For 11 crystals that contain aluminium, the basal-plane product of resistivity and mean free path, longitudinal speed of sound and Drude plasma energy were calculated with PBEsol using the unnamed code, and the results are given below.

| crystal | structure | basal-plane product of resistivity and mean free path (×10⁻¹⁶ Ω m²) | longitudinal speed of sound (km/s) | Drude plasma energy (eV) |
|---|---|---|---|---|
| AlAg | R-3m | 7.42 | 4.5 | 8.079 |
| TiAlW2 | P4/mmm | 17.21 | 5.1 | 4.991 |
| Al2PtIr | P4/mmm | 17.73 | 5.1 | 6.389 |
| TaAlNiRu | P4mm | 8.30 | 5.2 | 4.681 |
| AlCuIr2 | P3m1 | 8.81 | 5.2 | 4.851 |
| Hf2Al3Ir | R-3m | 15.62 | 5.3 | 3.939 |
| Al3CuPt | P3m1 | 14.86 | 5.7 | 5.378 |
| Al3PtRhRu | P4mm | 16.89 | 5.9 | 4.312 |
| TiAlMo2 | P4/mmm | 18.07 | 6.1 | 4.699 |
| TiAl2Rh | P-6m2 | 8.00 | 6.5 | 4.633 |
| Al3PN2 | P3m1 | 27.45 | 8.3 | 3.011 |

The Drude plasma energy and the longitudinal speed of sound tend to move in opposite directions: a higher Drude plasma energy usually goes with a lower longitudinal speed of sound. TiAlMo2 and Hf2Al3Ir break the pattern. The Drude plasma energy is 4.699 eV for TiAlMo2 and 3.939 eV for Hf2Al3Ir, yet the longitudinal speed of sound of TiAlMo2, 6.1 km/s, is higher than the 5.3 km/s of Hf2Al3Ir.